Point defects in crystals that contain oxygen: substitution energy and change in volume per atom

Below you'll find 15 point defects in crystals that contain oxygen with their substitution energy and change in volume per atom. These are calculated values. The method was SevenNet-l3i5, run in SevenNet.

| crystal | crystal structure | defect | substitution energy (eV) | change in volume (%) |
|---|---|---|---|---|
| GeSn3O8 | Immm | As-doped, cell of 24 atoms | 5.561 | 10.67 |
| Ga3InO6 | Cm | P-doped, cell of 30 atoms | 4.398 | 4.99 |
| Ca2GeO4 | P2_1/c | Cl-doped, cell of 28 atoms | 3.057 | 4.92 |
| Li2O | R-3m | Zn-doped, +1.6% biaxial strain in the (111) plane, cell of 24 atoms | 2.376 | 4.23 |
| K2TaBiO6 | Fm-3m | F-doped, cell of 30 atoms | −2.110 | 2.88 |
| MgO | R-3m | P-doped, −2.4% biaxial strain in the (111) plane, cell of 32 atoms | 8.283 | 2.80 |
| Li3PO4 | Pmn2_1 | F-doped, cell of 32 atoms | 1.391 | 2.74 |
| MgTi2O5 | Cmcm | P-doped, cell of 48 atoms | 6.577 | 2.20 |
| SiGeN2O | Cc | H-doped, cell of 30 atoms | 4.299 | 1.40 |
| CdSnO3 | R-3 | F-doped, cell of 40 atoms | −0.779 | 1.10 |
| LiTiO2 | P4/mmm | F-doped, cell of 32 atoms | 0.042 | 0.79 |
| ZrO2 | P4_2/mnm | N-doped, cell of 24 atoms | 5.420 | 0.65 |
| YAuO2 | P6_3/mmc | N-doped, −1.5% biaxial strain in the (0001) plane, cell of 32 atoms | 4.066 | 0.25 |
| MgZnO2 | R-3m | N-doped, cell of 28 atoms | 4.402 | −0.20 |
| SrTiO3 | I4/mcm | As-doped, cell of 40 atoms | 6.539 | −0.84 |

I see no clear relation between substitution energy and change in volume per atom in this table. The defect energies refer to exchange of atoms with the pure elements. The defects themselves are neutral.